## Table of formation energies for crystals of space group P-3m1

Calculated with RPA@r2SCAN in VASP, the formation energies of 8 crystals of space group P-3m1 are collected in the table below. Before these calculations, all structures were relaxed with r2SCAN. Unlike the other columns, the mean atomic mass comes directly from the formula.

```
crystal  formation energy (eV/atom)  mean atomic mass (u)
Pt3Si2                        -0.45                128.28
NiAuSn2                       -0.22                123.27
Al3Pt2                        -1.03                 94.22
Zr3CN2                        -1.60                 52.28
Ti3SbO2                       -1.68                 49.56
Ti3AsO2                       -1.80                 41.75
Ti3PO2                        -1.91                 34.43
Ti3NO2                        -2.29                 31.60
```

The highest formation energy in the table belongs to NiAuSn2 (-0.22 eV/atom), the lowest to Ti3NO2 (-2.29 eV/atom). Mean atomic mass and formation energy tend to rise together here: a higher formation energy mostly comes with a higher mean atomic mass. Not every pair follows this. For NiAuSn2, the formation energy is higher than for Pt3Si2 (-0.22 eV/atom against -0.45 eV/atom), but the mean atomic mass is lower (123.27 u against 128.28 u).